**How films with (010) faces compare in minimum direct gap and surface energy**

What follows are the calculated minimum direct gap and surface energy of 13 films with (010) faces. The method was PBEsol, and the program was VASP 6.6.1.

| crystal | crystal structure | film | minimum direct gap (eV) | surface energy (J/m²) |
|---|---|---|---|---|
| GaAlN2(010) | Cm | 6.3 Å | 2.32 | 2.124 |
| Ga2SiGeO7(010) | Cm | 4.1 Å | 1.80 | 1.424 |
| LiYO2(010) | P2_1/c | 15.2 Å | 3.06 | 1.397 |
| AlB3P2N2(010) | Cm | 6.1 Å | 1.04 | 0.726 |
| TaNbO5(010) | Cm | 5.8 Å | 2.54 | 0.721 |
| AlInAsP(010) | Pm | 10.2 Å | 1.20 | 0.703 |
| Ga4InSb2As3(010) | Cm | 8.4 Å | 0.96 | 0.563 |
| BaH2(010) | Pnma | 6.2 Å | 2.62 | 0.530 |
| LaCN2Cl(010) | P2_1/m | 4.0 Å | 3.68 | 0.467 |
| Al2GaInSb2P2(010) | Cm | 4.1 Å | 1.61 | 0.442 |
| Zn2SeS(010) | Cm | 3.9 Å | 2.64 | 0.368 |
| MgZn2CdTe4(010) | Cm | 6.6 Å | 1.83 | 0.335 |
| Tl2BiSbSe4(010) | C2/m | 4.2 Å | 1.57 | 0.245 |

Knowing the minimum direct gap of a crystal here says little about its surface energy. On average, the minimum direct gap is 1.26 eV for the 3 crystals that contain indium. For the rest, it is 2.31 eV.